# Crystals of space group I422 that contain fluorine: calculated formation energy, lattice parameter c and volume per atom

For 16 crystals of space group I422 that contain fluorine, the formation energy, lattice parameter c and volume per atom were calculated with PBE+U using VASP and are given below.

| crystal | formation energy (eV/atom) | c (Å) | volume per atom (Å³) |
|---|---|---|---|
| MgNi2F8 | -2.278 | 9.73 | 11.6 |
| SrNi2F8 | -2.462 | 11.28 | 14.7 |
| NaNi2BiF8 | -2.541 | 10.69 | 13.2 |
| YTlNi2F8 | -2.859 | 10.27 | 15.2 |
| NaGdCu2F8 | -2.908 | 10.45 | 13.3 |
| BaFe2F8 | -2.918 | 12.47 | 16.3 |
| SrFe2F8 | -2.921 | 11.69 | 14.9 |
| MgMn2F8 | -2.957 | 9.93 | 12.5 |
| NaLaCo2F8 | -3.133 | 10.87 | 13.9 |
| LiYCo2F8 | -3.138 | 10.43 | 12.0 |
| BaCr2F8 | -3.143 | 12.49 | 15.4 |
| NaLuCo2F8 | -3.151 | 10.38 | 12.3 |
| SrLiMn2F8 | -3.171 | 10.85 | 13.5 |
| LiLaMn2F8 | -3.436 | 10.94 | 13.4 |
| KLuMn2F8 | -3.455 | 10.58 | 14.4 |
| LiHoMn2F8 | -3.461 | 10.56 | 12.2 |

Crystals with a larger volume per atom mostly have a larger lattice parameter c as well. YTlNi2F8 does not follow this tendency: its volume per atom is larger than that of NaNi2BiF8 (15.2 Å³ compared with 13.2 Å³), yet its lattice parameter c is smaller (10.27 Å compared with 10.69 Å). In this set, MgNi2F8 has the smallest lattice parameter c, 9.73 Å, and BaCr2F8 the largest, 12.49 Å.